Crystals of three elements: Debye temperature, density and volume per atom

For 10 crystals of three elements, Debye temperature, density and volume per atom were computed with PBE, using Quantum ESPRESSO 7.5, and are collected below. Densities here are likely slightly too low, since PBE usually gives volumes slightly larger than measured.

```
crystal                    elastic Debye temperature (K)  density (g/cm³)  volume per atom (Å³)
Ca3GeP (Pm-3m)                                       319              2.4                 31.20
Al3GaP4 (P-43m)                                      504              2.7                 20.86
Si5GeC4 (I-4)                                        892              3.5                 12.21
NaNbO3 (R3c)                                         452              4.4                 12.31
Ga3As2P (P3m1)                                       353              4.7                 22.75
Sc4InN5 (I4/m)                                       730              5.1                 11.80
YTiO3 (cubic perovskite)                             492              5.2                 11.73
ZrCoP (half-Heusler)                                 474              6.5                 15.42
SrTaO3 (cubic perovskite)                            449              7.8                 13.41
SnPbO3 (cubic perovskite)                            413              8.8                 14.08
```

As a rule, though with exceptions, the Debye temperature is lower in crystals whose volume per atom is larger. An exception is Al3GaP4 against NaNbO3. Its volume per atom is larger (20.86 Å³ against 12.31 Å³), yet its Debye temperature is higher (504 K against 452 K). Also off the trend are Si5GeC4 and YTiO3. The volume per atom of Si5GeC4 is larger (12.21 Å³ against 11.73 Å³), while its Debye temperature is higher than that of YTiO3 (892 K against 492 K). Among the 4 crystals that contain phosphorus, the mean Debye temperature comes to 412 K, while the others have a mean of 571 K.